The table below lists the surface energy and mean nearest-neighbour distance of 8 films that contain zinc, all calculated with PET-OMat-S in UPET.

| crystal | crystal structure | film | surface energy (J/m²) | mean nearest-neighbour distance (Å) |
|---|---|---|---|---|
| ZnSiN2(100) | Pna2_1 | 5.2 Å | 1.603 | 1.73 |
| ZnIr2B2(101) | I4/mmm | 11.6 Å | 1.861 | 2.19 |
| ZnBe6Ni(11-20) | R-3m | 5.5 Å | 1.537 | 2.21 |
| ZnSe(11-20) | wurtzite | 4.0 Å | 0.216 | 2.40 |
| ZnFeTe2(11-20) | P-3m1 | 8.3 Å | 0.309 | 2.56 |
| BaZn2P2(100) | I4/mmm | 7.9 Å | 0.665 | 2.56 |
| ZnTe(11-20) | wurtzite | 4.3 Å | 0.172 | 2.60 |
| Zn2HgTe3(11-20) | P3m1 | 6.6 Å | 0.176 | 2.67 |

The surface energy ranges from 0.172 J/m² for ZnTe(11-20) up to 1.861 J/m² for ZnIr2B2(101). If you sort the crystals by surface energy, the mean nearest-neighbour distance generally falls as you go, if not at every single step. Not every crystal fits, though. BaZn2P2(100) has a higher surface energy than ZnSe(11-20) (0.665 J/m² against 0.216 J/m²), yet a larger mean nearest-neighbour distance (2.56 Å against 2.40 Å).